### Band gap and ionisation energy for films that contain indium

This table holds calculated band gap and ionisation energy for 9 films that contain indium. The method was HSE06, and the program was the unnamed code. The input structures had been relaxed with PBEsol first.

```
crystal           crystal structure    film  band gap (eV)  ionisation energy (eV)
Sc2InN3(10-10)                P-3m1   8.4 Å          0.765                   3.989
Ga3InSb2AsP(010)                 Cm  10.5 Å          1.240                   5.155
GaIn3N4(11-20)                  R3m   5.2 Å          1.425                   5.696
Sc3GaIn2N6(010)                C2/m   9.6 Å          1.638                   4.565
AlIn4Sb2P3(010)                  Cm   8.5 Å          1.682                   5.411
AlInSbAs(11-20)                P3m1   8.6 Å          1.830                   5.435
Al3In2P5(100)                  Imm2   8.0 Å          2.177                   6.086
ScAl2InN4(11-20)               P3m1   6.6 Å          2.572                   5.426
MgGaInO4(11-20)                 R3m   8.4 Å          3.347                   6.935
```

In most cases, where the ionisation energy is higher, the band gap is larger. Compare GaIn3N4(11-20) and AlIn4Sb2P3(010). GaIn3N4(11-20) has the higher ionisation energy, 5.696 eV against 5.411 eV. Its band gap, 1.425 eV, is still smaller than the 1.682 eV of AlIn4Sb2P3(010).

Top of the range in ionisation energy: MgGaInO4(11-20), 6.935 eV. Bottom: Sc2InN3(10-10), 3.989 eV. Among the 3 crystals that contain scandium, the mean ionisation energy is 4.660 eV. Among the others it is 5.786 eV.